**Calculated band gap, effective electron mass and density across crystals of space group P3m1 that contain sulfur**

Using r2SCAN+rVV10 in VASP, we calculated the band gap, effective electron mass and density of 9 crystals of space group P3m1 that contain sulfur, and the results are listed below.

```
crystal    band gap (eV)  electron mass (mₑ)  density (g/cm³)
WMoTe2SeS          0.575               0.861              8.0
WMoSe3S            0.981               0.553              7.6
W2MoS6             0.926               0.652              6.7
HfPtS4             1.046               0.593              6.6
HgPbS2             0.965               0.212              6.5
GeBi3SbS7          0.809               0.253              5.9
ZrHfSeS3           0.838               0.578              5.3
BeCdSeS            1.489               0.190              4.6
MgPbS2             1.365               0.513              4.4
```

Crystals with a higher density tend to have a larger effective electron mass as well, though there are exceptions. Exceptions exist. Take WMoSe3S: its density, 7.6 g/cm³, is higher than that of HfPtS4, 6.6 g/cm³. Yet its effective electron mass, 0.553 mₑ, is smaller than that of HfPtS4, 0.593 mₑ.

A similar density does not guarantee a similar effective electron mass. For HfPtS4 the values are 6.6 g/cm³ and 0.593 mₑ, for HgPbS2 they are 6.5 g/cm³ and 0.212 mₑ. For effective electron mass, the extremes are WMoTe2SeS (0.861 mₑ), with the largest value, and BeCdSeS (0.190 mₑ), with the smallest value. Of the crystals listed, 3 contain molybdenum. Their mean effective electron mass is 0.689 mₑ, while the others have a mean of 0.390 mₑ.